The table below lists density of states near the Fermi level and basal-plane product of resistivity and mean free path for 10 crystals of space group P-3m1, calculated with PBEsol in VASP.

```
crystal   DOS within 0.2 eV of the Fermi level (states/eV per atom)  basal-plane product of resistivity and mean free path (×10⁻¹⁶ Ω m²)
La3Sb2S                                                       0.367                                                               26.978
Al3Ag                                                         0.330                                                                7.636
LaMg2Ge2                                                      0.541                                                               15.362
Al2CuRu3                                                      1.076                                                                7.019
Ru3Si2                                                        1.034                                                                5.606
HfTaC2                                                        0.290                                                               12.227
NiRu2                                                         1.400                                                                3.861
Ti2VC2N                                                       0.302                                                               11.901
NiRu                                                          1.430                                                                5.606
Ta3C2                                                         0.531                                                               10.598
```

Of all entries, NiRu has the highest density of states near the Fermi level, at 1.430 states/eV per atom. HfTaC2 has the lowest, at 0.290 states/eV per atom. In most cases, the crystal with the higher density of states near the Fermi level has the smaller basal-plane product of resistivity and mean free path.

The tendency breaks for LaMg2Ge2 and Al3Ag. Although the density of states near the Fermi level of LaMg2Ge2 (0.541 states/eV per atom) is higher than that of Al3Ag (0.330 states/eV per atom), the basal-plane product of resistivity and mean free path of LaMg2Ge2 (15.362 ×10⁻¹⁶ Ω m²) is larger than that of Al3Ag (7.636 ×10⁻¹⁶ Ω m²). For the 4 entries that contain ruthenium, the average density of states near the Fermi level comes to 1.235 states/eV per atom, and for the remainder to 0.394 states/eV per atom.